# Crystals of four elements: volume per atom and formation energy

The table holds calculated volume per atom and formation energy of 11 crystals of four elements. Method: r2SCAN. Program: VASP 6.6.1. Unlike the other values, the mean atomic mass is fixed by the formula.

| crystal | volume per atom (Å³) | formation energy (eV/atom) | mean atomic mass (u) |
|---|---|---|---|
| HfSi2GeO8 (I-4m2) | 10.0 | −2.751 | 36.3 |
| Mg2VGaP4 (I-4) | 22.0 | −0.433 | 36.6 |
| Ba2Zr3SnO9 (P4/mmm) | 14.7 | −3.273 | 54.1 |
| LiLaCu2P2 (P-3m1) | 16.2 | −0.931 | 55.8 |
| ZrTi2WSi4 (Pmm2) | 15.8 | −0.353 | 60.4 |
| CaHfSb2S2 (P4mm) | 23.2 | −1.126 | 87.7 |
| Ga3AgAs2Te2 (P-4m2) | 26.5 | −0.363 | 90.3 |
| ZnCu2GeTe4 (I-4) | 27.2 | −0.238 | 96.9 |
| Cs2ZnPbBr6 (P4/mmm) | 36.2 | −1.533 | 101.8 |
| AlGaIn3Sb5 (R3m) | 32.8 | −0.224 | 105.0 |
| Pb6Te3Se2S (Cm) | 31.6 | −0.580 | 151.3 |

Where the volume per atom is larger, the mean atomic mass is mostly higher too. Mg2VGaP4 does not follow this. Its volume per atom is larger than that of ZrTi2WSi4, 22.0 Å³ against 15.8 Å³. Yet its mean atomic mass is lower: 36.6 u against 60.4 u. Cs2ZnPbBr6 has the largest volume per atom in the table, 36.2 Å³. The smallest volume per atom belongs to HfSi2GeO8, with 10.0 Å³. These calculations do not show whether all of these crystals can be made. Some exist only on paper.